**Table: defect formation energy, outward shift of the neighbours and maximum shift of a host atom of point defects in crystals that contain gallium**

Runs in MACE with MACE-MPA-0 gave the defect formation energy, outward shift of the neighbours and maximum shift of a host atom of the 9 point defects in crystals that contain gallium listed in the table.

<table>
<tr><th>crystal</th><th>crystal structure</th><th>defect</th><th>defect formation energy (eV)</th><th>mean outward shift of neighbours (Å)</th><th>max. shift of a host atom (Å)</th></tr>
<tr><td>Al2GaP3</td><td>Cm</td><td>Ga-on-Al antisite (site 3 of 4), cell of 24 atoms</td><td>0.4</td><td>0.00</td><td>0.009</td></tr>
<tr><td>GaAlAs2</td><td>P-4m2</td><td>Al-on-Ga antisite, cell of 32 atoms</td><td>−0.3</td><td>−0.01</td><td>0.015</td></tr>
<tr><td>AlGaIn2O6</td><td>R3</td><td>Ga-on-Al antisite, cell of 40 atoms</td><td>2.8</td><td>0.06</td><td>0.068</td></tr>
<tr><td>Al3GaO6</td><td>R3</td><td>Al-on-Ga antisite, cell of 40 atoms</td><td>−2.9</td><td>−0.06</td><td>0.069</td></tr>
<tr><td>Al3GaP4</td><td>P-43m</td><td>Ga vacancy, cell of 31 atoms</td><td>3.1</td><td>−0.12</td><td>0.121</td></tr>
<tr><td>Al2Ga6AsP7</td><td>P3m1</td><td>P-on-Ga antisite (site 2 of 6), cell of 48 atoms</td><td>2.1</td><td>−0.07</td><td>0.128</td></tr>
<tr><td>Al2GaInO6</td><td>Cm</td><td>In-on-Al antisite (6-fold site), cell of 30 atoms</td><td>3.3</td><td>0.19</td><td>0.250</td></tr>
<tr><td>Al3GaAs2N2</td><td>R3m</td><td>As-on-Al antisite (site 3 of 3), cell of 32 atoms</td><td>3.6</td><td>0.28</td><td>0.284</td></tr>
<tr><td>Al2GaIn3P6</td><td>P3m1</td><td>In vacancy (site 1 of 3), cell of 35 atoms</td><td>2.8</td><td>−0.30</td><td>0.326</td></tr>
</table>

Crystals with a higher defect formation energy mostly had a larger maximum shift of a host atom as well. One case ran the other way: the Ga-on-Al antisite in Al2GaP3, with the higher defect formation energy (0.4 eV against −2.9 eV for the Al-on-Ga antisite in Al3GaO6), had a maximum shift of a host atom of 0.009 Å, smaller than the 0.069 Å of the Al-on-Ga antisite in Al3GaO6. The maximum shift of a host atom ranged from 0.009 Å for the Ga-on-Al antisite in Al2GaP3 up to 0.326 Å for the In vacancy in Al2GaIn3P6.

The defects were neutral. Their energies were taken with atoms exchanged with the pure elements.